Below are 13 crystals of two elements with their volume per atom and density. The values were calculated with PBE, using VASP 6.6.1. The mean atomic mass in the table is not a calculated result. It follows from the formula.

| crystal | volume per atom (Å³) | mean atomic mass (u) | density (g/cm³) |
|---|---|---|---|
| SnH3 (Cu3Au type) | 9.3 | 30.43 | 5.4 |
| ZrF2 (I4_1/amd) | 12.0 | 43.07 | 6.0 |
| Be2S (P4/mmm) | 12.7 | 16.69 | 2.2 |
| SmO (CsCl type) | 14.1 | 83.18 | 9.8 |
| Li2Cu (CdI2 type) | 14.6 | 25.81 | 2.9 |
| Si3Br (Fm-3m) | 17.5 | 41.04 | 3.9 |
| Ge5F (F-43m) | 19.0 | 63.69 | 5.6 |
| InSe (P2_13) | 25.9 | 96.90 | 6.2 |
| Cu2W (Pn-3m) | 27.3 | 103.64 | 6.3 |
| InCd2 (rutile) | 32.2 | 113.21 | 5.8 |
| K2Hf3 (P-4m2) | 37.9 | 122.73 | 5.4 |
| Ba2Br (R-3m) | 48.9 | 118.19 | 4.0 |
| RbNa2 (P4_2/nmc) | 56.0 | 43.82 | 1.3 |

The volume per atom ranges from 9.3 Å³ for SnH3 to 56.0 Å³ for RbNa2. On the whole, the volume per atom is larger where the mean atomic mass is higher. Compare Cu2W with RbNa2: mean atomic mass 103.64 u against 43.82 u, volume per atom 27.3 Å³ against 56.0 Å³. The mean atomic mass of Cu2W is higher, and still its volume per atom is smaller. Likewise, the mean atomic mass of ZrF2 is higher than that of Li2Cu (43.07 u and 25.81 u), yet its volume per atom is smaller, with 12.0 Å³ for ZrF2 and 14.6 Å³ for Li2Cu. Close in mean atomic mass (43.07 u for ZrF2, 43.82 u for RbNa2), the two differ clearly in volume per atom: 12.0 Å³ and 56.0 Å³.